### Bulk modulus, mean nearest-neighbour distance, Debye temperature and Young's modulus across a set of crystals that contain phosphorus

Here we collect 10 crystals that contain phosphorus and list their bulk modulus, mean nearest-neighbour distance, Debye temperature and Young's modulus. All values were calculated with PET-OMat-S, using UPET.

| crystal | structure | bulk modulus (GPa) | mean nearest-neighbour distance (Å) | elastic Debye temperature (K) | Young's modulus (GPa) |
|---|---|---|---|---|---|
| BaHfPCl | R3m | 40.9 | 2.7684 | 199.06 | 50 |
| LuScBiP | P2/m | 71.6 | 2.7978 | 197.84 | 63 |
| ZnSnSbP | Pmm2 | 48.6 | 2.5372 | 246.69 | 65 |
| In6SbAsP4 | Pm | 50.5 | 2.6085 | 257.26 | 69 |
| AlIn5P6 | Pmm2 | 62.0 | 2.5092 | 314.90 | 85 |
| AlGaIn2P4 | Pmm2 | 69.1 | 2.4439 | 355.06 | 95 |
| AlGa5As4P2 | P1 | 65.1 | 2.4200 | 353.58 | 102 |
| Al2Ga2As3P | Fmm2 | 67.0 | 2.4285 | 370.14 | 103 |
| Al3AsPN | Imm2 | 94.6 | 2.1983 | 526.61 | 137 |
| CoNiP2 | Pmma | 176.1 | 2.2953 | 495.63 | 189 |

A higher Young's modulus usually goes with a higher Debye temperature in this table. This is a tendency, and it has exceptions. LuScBiP and BaHfPCl run against this: LuScBiP has the higher Young's modulus (63 GPa against 50 GPa), yet its Debye temperature is lower (197.84 K against 199.06 K). The Young's modulus runs from 50 GPa for BaHfPCl up to 189 GPa for CoNiP2.

A word of caution: whether all of these crystals can be made is not something these calculations reveal. Some exist only on paper.